Calculated values of density and mean nearest-neighbour distance for crystals of space group Pmm2 that contain phosphorus

The following table reports calculated density and mean nearest-neighbour distance for 8 crystals of space group Pmm2 that contain phosphorus, obtained with GFN1-xTB in tblite. The mean atomic mass is included for reference and is fixed by the formula, independent of the calculations.

| crystal | mean atomic mass (u) | density (g/cm³) | mean nearest-neighbour distance (Å) |
|---|---|---|---|
| In4SbAs2P | 95.2 | 5.4 | 2.629 |
| GaIn5AsP5 | 72.8 | 4.7 | 2.545 |
| Ga8SbAs6P | 72.5 | 4.9 | 2.492 |
| AlInAsP | 61.9 | 4.2 | 2.487 |
| Al3InSbAsP2 | 56.8 | 4.1 | 2.403 |
| Al3InAsP3 | 45.5 | 3.3 | 2.415 |
| Al2GaInP4 | 45.3 | 3.3 | 2.418 |
| GaB7P4N4 | 20.3 | 2.6 | 1.611 |

The mean nearest-neighbour distance ranges from 1.611 Å for GaB7P4N4 to 2.629 Å for In4SbAs2P. A larger mean nearest-neighbour distance is, for most of the crystals, accompanied by a higher mean atomic mass. For Al2GaInP4 and Al3InSbAsP2 the trend is reversed: Al2GaInP4 has the larger mean nearest-neighbour distance of the two (2.418 Å against 2.403 Å), while its mean atomic mass is lower (45.3 u against 56.8 u).